Crystals that contain nitrogen: mean nearest-neighbour distance and density

We calculated the mean nearest-neighbour distance and density of 12 crystals that contain nitrogen. The method was MACE-MPA-0. The program was MACE. The results are collected in the table below. The mean atomic mass was not computed by the program. It is simply worked out from the formula.

| crystal | mean nearest-neighbour distance (Å) | mean atomic mass (u) | density (g/cm³) |
|---|---|---|---|
| Zr5HfN6 (C2/m) | 2.277 | 60 | 8.188 |
| YAl4InN6 (Cm) | 1.957 | 33 | 4.343 |
| Hf2V2CN3 (C2/m) | 2.107 | 64 | 10.049 |
| Sc3Al3GaB5N12 (P31m) | 1.698 | 21 | 3.700 |
| AlIn5As5N (Pm) | 2.480 | 82 | 5.357 |
| Al2In4As3N3 (P3m1) | 2.235 | 65 | 5.395 |
| Hf2CN (C2/m) | 2.278 | 96 | 13.103 |
| Fe4N (Pm-3m) | 2.045 | 47 | 7.316 |
| Ba2H3Se6N (P-62m) | 1.939 | 64 | 4.200 |
| AlB3Sb2N2 (P3m1) | 1.795 | 41 | 5.245 |
| Pb3SbN (Pm-3m) | 2.753 | 151 | 9.569 |
| Ga2AsN (Pmn2_1) | 2.105 | 57 | 5.539 |

- The density is highest for Hf2CN. Its value is 13.103 g/cm³. The density is lowest for Sc3Al3GaB5N12. Its value is 3.700 g/cm³.
- There is a tendency in the table. Crystals with a larger mean nearest-neighbour distance generally show a higher density. It holds for most crystals, but not necessarily for all.
- Not every crystal follows this trend. Compare AlIn5As5N with Hf2V2CN3. AlIn5As5N has the larger mean nearest-neighbour distance of the two, 2.480 Å against 2.107 Å. Yet its density is lower, 5.357 g/cm³ against 10.049 g/cm³.